**Point defects in crystals that contain tantalum: density of states near the Fermi level, distance to the site's neighbours and substitution energy from calculation**

This table gathers density of states near the Fermi level, distance to the site's neighbours and substitution energy for 10 point defects in crystals that contain tantalum. All of them came from r2SCAN+D3(BJ) calculations run in VASP.

| crystal | crystal structure | defect | DOS within 0.4 eV of the Fermi level (states/eV per atom) | mean distance to neighbours (Å) | substitution energy (eV) |
|---|---|---|---|---|---|
| Ta2CuS4 | P3m1 | C-doped, cell of 28 atoms | 0.40 | 1.922 | 4.081 |
| HfTaTe4 | P-3m1 | Bi-doped, cell of 24 atoms | 0.44 | 3.003 | 3.413 |
| TaMoS4 | Pmmn | As-doped, cell of 24 atoms | 0.44 | 2.579 | 2.507 |
| TaWSe4 | P-3m1 | As-doped, cell of 36 atoms | 0.35 | 2.553 | 1.763 |
| TaMoSeS3 | P3m1 | I-doped, cell of 24 atoms | 0.22 | 2.834 | 0.522 |
| TaS2 | R-3m | Br-doped, cell of 24 atoms | 0.46 | 2.743 | 0.225 |
| TaWS4 | P-3m1 | Br-doped, cell of 36 atoms | 0.30 | 2.652 | −0.037 |
| TaW3S8 | Pmm2 | Nb-doped, cell of 24 atoms | 0.34 | 2.448 | −0.898 |
| TaMoSe4 | P-6m2 | Cl-doped, cell of 24 atoms | 0.23 | 2.578 | −1.067 |
| Ta2Se | P4/nmm | Hf-doped, cell of 24 atoms | 0.45 | 2.818 | −1.209 |

The densities of states near the Fermi level did not follow the distances to the site's neighbours in any evident way. The mean density of states near the Fermi level was 0.30 states/eV per atom for the 3 crystals that contain molybdenum and 0.39 states/eV per atom for the remainder.

The defects were neutral, and their energies referred to atoms exchanged with the pure elements.